Listed below are 13 point defects in crystals that contain silicon with their maximum gap near the Fermi level and maximum atomic spin moment, calculated in GPAW 26.7.0 at the HSE06@PBE level. The geometries had been relaxed with PBEsol before the present calculations.

| crystal | crystal structure | defect | max. gap near the Fermi level (eV) | max. spin moment of an atom (μB) |
|---|---|---|---|---|
| Tl2SiF6 | Fm-3m | F vacancy, cell of 35 atoms | 4.217 | 0.13 |
| Si2N2O | Cmc2_1 | Cl-doped, cell of 30 atoms | 4.411 | 0.17 |
| Si3Ge3N8 | Pm | 6.25% O | 2.218 | 0.20 |
| Si3N4 | P31c | Sb-doped, cell of 28 atoms | 2.018 | 0.20 |
| Si3GeO8 | C2 | F interstitial, cell of 25 atoms | 5.508 | 0.21 |
| SiGeN2O | P2_1 | 16.7% F | 2.195 | 0.22 |
| Mg2SiGeN4 | P2_1 | C-doped, cell of 32 atoms | 2.453 | 0.22 |
| Hf2SiGeO8 | I-4 | F interstitial, cell of 25 atoms | 4.492 | 0.25 |
| KAlSiO4 | P6_3 | Al interstitial, cell of 43 atoms | 2.548 | 0.26 |
| SiGe2SnO8 | C2 | Ga-doped, cell of 24 atoms | 2.841 | 0.26 |
| Mg2SiO4 | P-3m1 | 12.5% N | 2.699 | 0.27 |
| SiO2 | C2/c | 12.5% N | 3.662 | 0.28 |
| SnSiO4 | C222_1 | P-doped, cell of 24 atoms | 2.504 | 0.32 |

Ordering the crystals by maximum gap near the Fermi level gives no recognisable order in the maximum atomic spin moment. In the table, the maximum atomic spin moment of P-doped SnSiO4 (0.32 μB) is the largest, and that of the F vacancy in Tl2SiF6 (0.13 μB) the smallest.